The table below lists 9 crystals of space group P-6m2 with their density and density of states near the Fermi level, all of them calculated with PBE in VASP 6.6.1.

| crystal | density (g/cm³) | DOS within 0.2 eV of the Fermi level (states/eV per atom) |
|---|---|---|
| Na2TaZnO4 | 5.1 | 0.1 |
| ScAl2P3 | 3.1 | 0.2 |
| Zn2TeSe | 6.4 | 0.2 |
| InCu2Sb | 7.8 | 0.3 |
| AlSb2P3 | 4.0 | 0.3 |
| VW4N5 | 14.1 | 0.5 |
| La2HfTe2N2 | 7.5 | 0.5 |
| Sc2TlBi3 | 8.2 | 0.7 |
| Ta3Cu5 | 11.9 | 1.0 |

If you run down the column, VW4N5 has the highest density at 14.1 g/cm³, and ScAl2P3 has the lowest at 3.1 g/cm³. The density and the density of states near the Fermi level go the same way on the whole, in that the higher the one, the higher the other, as a rule rather than without fail. The tendency does not hold for every pair. Zn2TeSe has the higher density (6.4 g/cm³ against 4.0 g/cm³ for AlSb2P3), yet its density of states near the Fermi level of 0.2 states/eV per atom is lower than that of AlSb2P3, at 0.3 states/eV per atom.